# Crystals of four elements: calculated band gaps

Here we look at 9 crystals of four elements. Their band gaps, as listed below, are results of calculations with rMGGAC, performed in VASP. It should be mentioned that the crystal structures were taken from an earlier relaxation with HSE06. The mean atomic mass is included for comparison. It is fixed by the formula and is not a computed result.

| crystal | structure | mean atomic mass (u) | band gap (eV) |
|---|---|---|---|
| Li8GeSnO8 | Amm2 | 20.83 | 4.314 |
| Li8SnPbO8 | Amm2 | 28.30 | 2.795 |
| KNaNb2O6 | P4/mmm | 34.39 | 2.148 |
| AlGaCu2S4 | I-4 | 44.00 | 1.981 |
| Mg5TeSe2S2 | Cm | 47.12 | 2.801 |
| Mg2SiPbP4 | I-4 | 50.97 | 1.614 |
| SrBiAsO6 | P312 | 51.95 | 2.775 |
| KNaTa2O6 | P4/mmm | 52.00 | 2.826 |
| LiInCd2Se4 | I-42m | 82.81 | 2.400 |

Of the crystals in the table, Li8GeSnO8 has the largest band gap, 4.314 eV, and Mg2SiPbP4 has the smallest, 1.614 eV. The mean atomic mass does not follow the band gap in any clear way here. Of the crystals in the table, 3 contain lithium. Their mean band gap is 3.170 eV, whereas the remaining crystals have a mean of 2.357 eV.